We consider 10 crystals of three elements. Their density of states near the Fermi level and formation energy were calculated with GPAW at the PBE level and are listed below.

| crystal | structure | DOS within 0.2 eV of the Fermi level (states/eV per atom) | formation energy (eV/atom) |
|---|---|---|---|
| Mn2CoSn | F-43m | 1.36 | 0.144 |
| CoNi3Pt2 | C2/m | 1.28 | -0.041 |
| Mo2SiN | P4/mmm | 0.96 | 0.523 |
| Pt4SiGe | P-6m2 | 0.45 | -0.312 |
| Cu3Pd3Sn2 | R-3m | 0.35 | -0.216 |
| Al3InCu2 | Fmm2 | 0.35 | -0.068 |
| HfNb3N4 | Imm2 | 0.35 | -1.256 |
| MnCoB8 | P2/m | 0.35 | -0.162 |
| HfTaC2 | P4/nmm | 0.28 | -0.828 |
| Ca3SiGe5 | R3 | 0.13 | -0.435 |

On the whole, the crystals with the higher formation energy are also those with the higher density of states near the Fermi level. An exception is Al3InCu2. Its formation energy of -0.068 eV/atom exceeds the -0.312 eV/atom of Pt4SiGe, but its density of states near the Fermi level, 0.35 states/eV per atom, is lower than that of Pt4SiGe, 0.45 states/eV per atom. Mn2CoSn shows the highest density of states near the Fermi level in the table (1.36 states/eV per atom), while the lowest belongs to Ca3SiGe5 (0.13 states/eV per atom).